Data brief on crystals of space group I-4m2: band gap, volume per atom and density

The table lists 6 crystals of space group I-4m2 with their band gap, volume per atom and density. I calculated all values with PBE in the unnamed plane-wave code.

| crystal | band gap (eV) | volume per atom (Å³) | density (g/cm³) |
|---|---|---|---|
| Al3BSb2 | 0.00 | 23.57 | 3.94 |
| Al2BAs3 | 0.84 | 20.13 | 3.98 |
| Zn2Be3Se5 | 2.36 | 19.71 | 4.66 |
| Al2BP3 | 0.90 | 17.62 | 2.48 |
| AlGa2N3 | 2.24 | 11.39 | 5.07 |
| Al2BN3 | 2.99 | 8.99 | 3.29 |

Where the band gap is larger, the volume per atom is usually smaller. I note an exception in Zn2Be3Se5 and Al2BP3. The band gap is 2.36 eV for Zn2Be3Se5 and 0.90 eV for Al2BP3, and the volume per atom is 19.71 Å³ and 17.62 Å³, so the volume per atom of Zn2Be3Se5 is larger. For band gap, the range runs from 0.00 eV for Al3BSb2 up to 2.99 eV for Al2BN3. I see a steady fall of the band gap in the series Al2BN3 2.99 eV, Al2BP3 0.90 eV, Al2BAs3 0.84 eV, where one element moves down its group.